## Minimum direct gaps across a set of crystals that contain tantalum

For this report, 7 crystals that contain tantalum were studied. Their minimum direct gaps, as calculated with HSE03 in the unnamed code, are shown in the table. Before these calculations, the crystal structures were relaxed with PBEsol, which is another method. The column with the mean atomic mass follows from the formula alone and is not a calculated result.

```
crystal	mean atomic mass (u)	minimum direct gap (eV)
TaVO4 (Cmc2_1)	49.3	3.26
Ta2O5 (Cmmm)	63.1	3.99
LaTaSi2O8 (I-4m2)	42.0	4.56
TaAlO4 (Cmc2_1)	45.3	4.58
TaAlO4 (C2/c)	45.3	4.76
ScTaO4 (C2/c)	48.3	5.26
LuTaO4 (C2/c)	70.0	5.51
```

No clear tendency links the mean atomic mass to the minimum direct gap in these results. Among these crystals, the minimum direct gap is largest for LuTaO4 (5.51 eV) and smallest for TaVO4 (3.26 eV).